### Progress table: maximum shift of a host atom and density of states near the Fermi level of boron interstitials

This report covers 8 boron interstitials. For each of them I calculated the maximum shift of a host atom and density of states near the Fermi level with PBEsol in VASP, and the table gives the values.

| crystal | crystal structure | defect | max. shift of a host atom (Å) | DOS within 0.4 eV of the Fermi level (states/eV per atom) |
|---|---|---|---|---|
| TaB2 | P6/mmm | B interstitial, cell of 25 atoms | 0.72 | 0.26 |
| YRh2 | cubic Laves | B interstitial, cell of 25 atoms | 0.63 | 0.71 |
| NbAl12 | Im-3 | B interstitial, cell of 27 atoms | 0.32 | 0.38 |
| PtRh5B6 | R32 | B interstitial, cell of 25 atoms | 0.19 | 0.30 |
| Au3Pd | Cu3Au type | B interstitial, cell of 33 atoms | 0.13 | 0.31 |
| HfN | rock salt | B interstitial, cell of 33 atoms | 1.49 | 0.26 |
| FeN | I-4m2 | B interstitial, +2.4% biaxial strain in the (001) plane, cell of 33 atoms | 1.65 | 0.48 |
| BeAu | P2_13 | B interstitial, cell of 33 atoms | 0.26 | 0.15 |

The density of states near the Fermi level ranges from 0.15 states/eV per atom for the B interstitial in BeAu to 0.71 states/eV per atom for the B interstitial in YRh2. The values of maximum shift of a host atom do not follow the density of states near the Fermi level in any obvious way.